Reading a table of films with (010) faces that contain silicon: surface energy, mean nearest-neighbour distance and work function

For this exercise we take 6 films with (010) faces that contain silicon and tabulate their surface energy, mean nearest-neighbour distance and work function. Every value was calculated with PBEsol, using VASP.

```
crystal           crystal structure    film  surface energy (J/m²)  mean nearest-neighbour distance (Å)  work function (eV)
NiSi(010)                      Pmmn  11.4 Å                   1.93                               2.3096                4.97
PdPtSi(010)                    C2/m   5.9 Å                   1.56                               2.4045                4.91
PtIrSiGe(010)                P2_1/m   5.4 Å                   1.89                               2.3791                4.79
Ni2Pd3PtSi3(010)               Amm2  21.2 Å                   2.14                               2.3460                4.79
HfCoNiSi2(010)                 C2/m   5.5 Å                   2.65                               2.3110                4.70
ZrSi(010)                 NiAs type   9.6 Å                   1.37                               2.6678                4.41
```

Crystals with a higher surface energy tend, on the whole, to have a smaller mean nearest-neighbour distance. This does not hold for every pair. Although the surface energy of Ni2Pd3PtSi3(010) (2.14 J/m²) is higher than that of NiSi(010) (1.93 J/m²), the mean nearest-neighbour distance of Ni2Pd3PtSi3(010) is larger: 2.3460 Å against 2.3096 Å. The highest surface energy in the table belongs to HfCoNiSi2(010), at 2.65 J/m², and the lowest to ZrSi(010), at 1.37 J/m². If we group together the 3 crystals that contain nickel, their surface energies average 2.24 J/m². The other crystals average 1.61 J/m².